### Work function and density of states near the Fermi level of films with (100) faces: calculated values

The table lists the work function and density of states near the Fermi level of 11 films with (100) faces. I calculated all values with PBEsol in SIESTA 5.4.2.

| crystal | crystal structure | film | work function (eV) | DOS within 0.2 eV of the Fermi level (states/eV per atom) |
|---|---|---|---|---|
| CaVO3(100) | – | 8 Å, O at the surface | 3.55 | 0.3 |
| LaRh2B2C(100) | I4/mmm | 7.7 Å | 3.77 | 0.4 |
| NbNi3(100) | Pmmn | 6.3 Å | 4.60 | 0.5 |
| BaAl4(100) | I4/mmm | 4.5 Å | 3.01 | 0.7 |
| NbMo2(100) | Fmmm | 4.8 Å | 3.44 | 1.5 |
| Pd4S(100) | P-42_1c | 10.2 Å | 4.83 | 0.8 |
| NiPdSi2(100) | Pmn2_1 | 8.5 Å | 4.69 | 0.4 |
| Li4NiPdAs4(100) | C2/m | 18.9 Å | 3.27 | 0.2 |
| FeCoNi3(100) | – | 7 Å, Co at the surface | 4.54 | 1.4 |
| TiPtSi2(100) | Pmn2_1 | 4.0 Å | 4.55 | 0.6 |
| Zn3Ru(100) | – | 7 Å, Zn at the surface | 3.92 | 0.6 |

The largest work function in the table belongs to Pd4S(100) (4.83 eV), the smallest to BaAl4(100) (3.01 eV). Across the table, the work function and the density of states near the Fermi level vary without a clear pattern between them. A pair with almost equal work function is NbNi3(100) and FeCoNi3(100), at 4.60 eV and 4.54 eV. Their density of states near the Fermi level differs clearly, at 0.5 states/eV per atom and 1.4 states/eV per atom.